For 11 crystals of two elements, the volume per atom and density were calculated with PET-OMat-S+D3(BJ), using UPET 0.3.1, and are collected in the following table. No calculation was needed for the mean atomic mass, since it follows from the formula.

```
crystal            volume per atom (Å³)  mean atomic mass (u)  density (g/cm³)
KBr (rock salt)                  35.444                  59.5            2.788
BeBr2 (Ibam)                     26.335                  56.3            3.548
Al2O3 (R-3)                       9.025                  20.4            3.752
SiSe2 (Ibam)                     27.072                  62.0            3.804
Y2O3 (R-3c)                      14.474                  45.2            5.181
ZrC (zinc blende)                16.131                  51.6            5.314
CdAs2 (I4_122)                   24.979                  87.4            5.811
InSe (C2/m)                      25.276                  96.9            6.365
CoSi (P2_13)                     10.495                  43.5            6.884
PtF4 (Fdd2)                      12.995                  54.2            6.928
AuI (P4_2/ncm)                   31.281                 161.9            8.596
```

A tendency can be seen for the volume per atom to be larger where the mean atomic mass is higher. Against this tendency, InSe has a higher mean atomic mass than KBr (96.9 u against 59.5 u) and still a smaller volume per atom (25.276 Å³ against 35.444 Å³).

The tendency is also broken by CdAs2 and BeBr2. Although a higher mean atomic mass is found for CdAs2 (87.4 u, compared with 56.3 u for BeBr2), its volume per atom, 24.979 Å³, is smaller than the 26.335 Å³ of BeBr2. The largest volume per atom in the table is found for KBr (35.444 Å³), and the smallest for Al2O3 (9.025 Å³).